The table lists the density, formation energy and volume per atom of 10 crystals of space group I4/mmm that contain antimony, calculated with PET-MAD-S 1.6 in UPET.

| crystal | density (g/cm³) | formation energy (eV/atom) | volume per atom (Å³) |
|---|---|---|---|
| CuAu2Sb2 | 10.6 | 0.36 | 21.97 |
| AgAu2Sb2 | 10.8 | 0.24 | 23.00 |
| ZnAu2Sb2 | 10.2 | 0.24 | 22.84 |
| Sb2TeS2 | 5.6 | -0.03 | 25.62 |
| InAu3Sb2 | 11.3 | -0.04 | 23.33 |
| LiAu2Sb2 | 8.5 | -0.05 | 25.20 |
| K5Sr2Sb3 | 2.9 | -0.81 | 41.85 |
| K5Ba2Sb3 | 3.1 | -0.81 | 44.34 |
| Ca2Sb | 3.6 | -1.06 | 31.33 |
| La2Sb | 6.7 | -1.06 | 32.83 |

A higher formation energy mostly goes with a smaller volume per atom. An exception is seen for K5Sr2Sb3 and Ca2Sb: K5Sr2Sb3 has the higher formation energy of the two (-0.81 eV/atom against -1.06 eV/atom), yet its volume per atom is larger (41.85 Å³ against 31.33 Å³). The tendency is also broken by K5Ba2Sb3 and La2Sb: the formation energy is higher for K5Ba2Sb3 (-0.81 eV/atom) than for La2Sb (-1.06 eV/atom), yet the volume per atom of K5Ba2Sb3, 44.34 Å³, is larger than the 32.83 Å³ found for La2Sb. If the table is divided, the 5 crystals that contain gold give a mean volume per atom of 23.27 Å³, and the others give 35.19 Å³. The largest volume per atom in the table is found for K5Ba2Sb3 (44.34 Å³), the smallest for CuAu2Sb2 (21.97 Å³).